### Table of maximum atomic spin moment, work function and surface energy for films that contain iron

GPAW 26.7.0 was used to calculate maximum atomic spin moment, work function and surface energy at the PBEsol level for 9 films that contain iron, and the table reports the values obtained.

```
crystal,crystal structure,film,max. spin moment of an atom (μB),work function (eV),surface energy (J/m²)
Fe2TeSe(11-20),P-6m2,3.9 Å,1.4,4.45,0.5
Fe2Si(001),I4/mmm,4.4 Å,2.0,4.66,3.1
RbFe2As2(101),I4/mmm,10.7 Å,2.2,3.95,1.0
HfFe6Ge6(10-11),P6/mmm,3.8 Å,2.2,4.60,1.7
Fe3Si(110),Fm-3m,3.9 Å,2.6,4.84,2.6
FeCoNi(100),C2/m,6.0 Å,2.7,5.10,2.3
Fe2NiSi(110),F-43m,3.9 Å,2.7,4.88,2.2
Fe2PdPt(100),I4/mmm,3.8 Å,3.0,4.81,2.2
Ta2FeO6(100),P4_2/mnm,7.2 Å,3.4,5.13,1.1
```

The largest value of work function is found for Ta2FeO6(100), the smallest for RbFe2As2(101). The two values are 5.13 eV and 3.95 eV. Crystals with a larger maximum atomic spin moment mostly have a larger work function as well. RbFe2As2(101) and Fe2Si(001) deviate from this tendency. RbFe2As2(101) has the larger maximum atomic spin moment of the two (2.2 μB against 2.0 μB), yet its work function is smaller than that of Fe2Si(001) (3.95 eV against 4.66 eV).